# Table of density, mean nearest-neighbour distance and density of states near the Fermi level for elemental crystals

The table below lists the calculated density, mean nearest-neighbour distance and density of states near the Fermi level of 9 elemental crystals, obtained with mBEEF in VASP 6.6.1.

```
crystal	density (g/cm³)	mean nearest-neighbour distance (Å)	DOS within 0.2 eV of the Fermi level (states/eV per atom)
Bi (R-3m)	10.0	3.0747	0.09
W (Pm-3n)	19.5	2.5755	0.29
Sn (bcc)	7.6	3.2253	0.54
Sn (P-62m)	7.5	3.2133	0.55
Ti (hcp)	4.7	2.8572	0.94
Ta (Pm-3n)	16.9	2.6856	1.10
Ta (hcp)	16.9	2.8347	1.19
Nb (hcp)	8.5	2.8287	1.33
Nb (Pm-3n)	8.6	2.6964	1.40
```

As a rule, though not without exceptions, a larger mean nearest-neighbour distance goes with a lower density in this table. Bi runs against this trend. Its mean nearest-neighbour distance is larger than that of Nb (hcp) (3.0747 Å against 2.8287 Å), yet its density is higher (10.0 g/cm³ against 8.5 g/cm³).